For 7 nickel vacancies, the defect formation energy and density of states near the Fermi level were calculated with PBEsol, using CP2K 2026.2, and are collected in the table.

```
crystal      crystal structure                                      defect  defect formation energy (eV)  DOS within 0.4 eV of the Fermi level (states/eV per atom)
CoNi3Si8                 Pm-3m                Ni vacancy, cell of 23 atoms                           2.7                                                       0.23
Ni3RuSi8                 Pm-3m                Ni vacancy, cell of 23 atoms                           2.4                                                       0.25
CoNiB2                    Amm2                Ni vacancy, cell of 23 atoms                           2.0                                                       0.50
Ni3Pd2PtSi3               Amm2  Ni vacancy (site 1 of 2), cell of 35 atoms                           1.3                                                       0.25
Co3NiSi3Ge                  R3                Ni vacancy, cell of 31 atoms                           1.3                                                       0.37
NiRhAs                  P4/nmm                Ni vacancy, cell of 23 atoms                           0.3                                                       0.27
NiTe                 NiAs type                Ni vacancy, cell of 31 atoms                           0.0                                                       0.60
```

Where the defect formation energy is higher, the density of states near the Fermi level is usually lower. One exception is given by the Ni vacancy in CoNiB2 and the Ni vacancy in NiRhAs, with values of defect formation energy of 2.0 eV and 0.3 eV and values of density of states near the Fermi level of 0.50 states/eV per atom and 0.27 states/eV per atom. Here the crystal with the higher defect formation energy, the Ni vacancy in CoNiB2, has the higher density of states near the Fermi level. The defect formation energy is highest for the Ni vacancy in CoNi3Si8 and lowest for the Ni vacancy in NiTe, with values of 2.7 eV and 0.0 eV respectively.